Take 11 crystals that contain fluorine. Their band gaps were worked out with HSE06 in the unnamed plane-wave code, and that is what the table shows. The geometries used here come from an earlier relaxation with PBEsol. Unlike the other columns, the mean atomic mass follows from the formula alone.

| crystal | mean atomic mass (u) | band gap (eV) |
|---|---|---|
| W2F5 (P4/mmm) | 66.10 | 0.000 |
| TaNF (Cmmm) | 71.32 | 0.000 |
| SmCoPF (P4/nmm) | 64.82 | 0.000 |
| HfGaN2F (P-6m2) | 59.05 | 2.851 |
| CrCdF6 (R-3) | 34.80 | 3.167 |
| Sc2Cl3F3 (P-6m2) | 31.66 | 3.753 |
| MnF2 (rutile) | 30.98 | 4.827 |
| AlTlF4 (P4/mmm) | 51.23 | 5.430 |
| ZnF2 (rutile) | 34.46 | 6.159 |
| Na2AlNiF7 (Imma) | 24.06 | 6.330 |
| RbZnF3 (cubic perovskite) | 41.57 | 6.362 |

If you sort by band gap, the mean atomic masses tend to drop as you go, so a larger band gap mostly goes with a lower mean atomic mass. Compare RbZnF3 with MnF2. The band gap is larger for RbZnF3 (6.362 eV against 4.827 eV), but the mean atomic mass of RbZnF3 is higher (41.57 u against 30.98 u).